Calculated volume per atom and density of crystals that contain germanium

I calculated volume per atom and density for 18 crystals that contain germanium with PBE+D3(BJ), using CP2K 2026.2. The results are collected in the table below.

```
crystal     structure  volume per atom (Å³)  density (g/cm³)
GeC          P6_3/mmc                 17.56             4.00
GePbAs2          P3m1                 30.22             5.90
Ba5Ge3H        I4/mcm                 33.70             4.96
Ca2GeO4        P2_1/c                 14.42             3.57
Si4GeC3         P-4m2                 12.23             3.75
GeO2            I-4m2                 17.05             3.40
MgGeO3            R-3                 10.09             4.77
SiGe5Sn2           Pm                 25.62             5.09
GeSnSe4          P2/m                 23.92             5.87
GeO2         I4_1/amd                 10.74             5.39
Ga2SiGeO7          Cm                 11.32             4.70
MgCdGe2As4        I-4                 25.14             4.80
Ca4GeBr4        P-43m                 34.91             2.92
GeO2           P6_422                 16.63             3.48
GePb4C3          Amm2                 22.60             8.61
GeO2         P4_12_12                 14.31             4.05
Rb2GeF6         Fm-3m                 18.03             3.66
Cs3LiGe4         Pnma                 34.88             4.14
```

Comparing the density with the volume per atom, I find no consistent pattern. Mean atomic mass (u) divided by volume per atom (Å³), times 1.6605, gives the density in g/cm³. The highest density in the table belongs to GePb4C3 (8.61 g/cm³), the lowest to Ca4GeBr4 (2.92 g/cm³). I obtain almost equal densities for MgGeO3 and MgCdGe2As4, 4.77 g/cm³ and 4.80 g/cm³, yet a volume per atom of 10.09 Å³ for MgGeO3 and 25.14 Å³ for MgCdGe2As4.